### Rhodium vacancies: density of states near the Fermi level and defect formation energy

For 10 rhodium vacancies, the density of states near the Fermi level and defect formation energy given below were obtained from PBEsol calculations carried out in VASP.

| crystal | crystal structure | defect | DOS within 0.4 eV of the Fermi level (states/eV per atom) | defect formation energy (eV) |
|---|---|---|---|---|
| Nb3Rh | Pm-3n | Rh vacancy, cell of 31 atoms | 0.968 | 4.546 |
| LaRhSi3 | I4mm | Rh vacancy, cell of 24 atoms | 0.359 | 3.526 |
| Al3Rh | Cu3Au type | Rh vacancy, cell of 31 atoms | 0.332 | 2.563 |
| Al3CoRhRu | Amm2 | Rh vacancy, cell of 23 atoms | 0.414 | 2.545 |
| Rh | hcp | Rh vacancy, cell of 35 atoms | 1.639 | 1.855 |
| PtRh | R-3m | Rh vacancy, cell of 31 atoms | 1.552 | 1.484 |
| Fe4Co3Rh | P4/mmm | Rh vacancy, cell of 31 atoms | 0.754 | 1.426 |
| Pt5Rh3 | I4/mmm | Rh vacancy (next to 10 Pt and 2 Rh), −0.5% biaxial strain in the (001) plane, cell of 31 atoms | 1.549 | 1.031 |
| NiRhAs | P4/nmm | Rh vacancy, cell of 23 atoms | 0.347 | 0.956 |
| CaRh2 | cubic Laves | Rh vacancy, cell of 23 atoms | 1.019 | 0.890 |

Within this set, the density of states near the Fermi level gives no useful indication of the defect formation energy. The highest density of states near the Fermi level in the table belongs to the Rh vacancy in Rh (1.639 states/eV per atom), the lowest density of states near the Fermi level to the Rh vacancy in Al3Rh (0.332 states/eV per atom).